The table below gives calculated values of the effective electron mass, formation energy and Poisson's ratio for 10 crystals that contain indium. All calculations used r2SCAN as implemented in the unnamed code.

```
crystal,electron mass (mₑ),formation energy (eV/atom),Poisson's ratio
Ga2In2SbP3 (Cmm2),0.07,-0.3178,0.264
In2Au2SeS3 (C2),0.51,-0.4551,0.275
AlGaInP3 (P6_3mc),0.32,-0.5079,0.264
AlGaInP3 (Cm),0.28,-0.5238,0.260
GaInO3 (R3c),0.21,-1.9258,0.309
MgZnIn4O8 (F-43m),0.24,-1.9441,0.314
AlGaIn2O6 (R3),0.26,-2.2216,0.288
AlGa2InO6 (R3),0.27,-2.2829,0.307
ScInO3 (R32),0.37,-2.8132,0.319
ScInO3 (R3c),0.40,-2.8132,0.317
```

- With few exceptions, the formation energy is lower where the Poisson's ratio is higher.
- Exceptions do occur. In2Au2SeS3 has a higher Poisson's ratio than AlGaInP3 (Cm) (0.275 against 0.260), yet its formation energy is higher (-0.4551 eV/atom against -0.5238 eV/atom).
- In GaInO3 and AlGaIn2O6 we find one more exception: GaInO3 has the higher Poisson's ratio (0.309 vs. 0.288), while its formation energy is higher (-1.9258 eV/atom vs. -2.2216 eV/atom).
- Of all entries, ScInO3 (R32) has the highest Poisson's ratio (0.319) and AlGaInP3 (Cm) the lowest (0.260).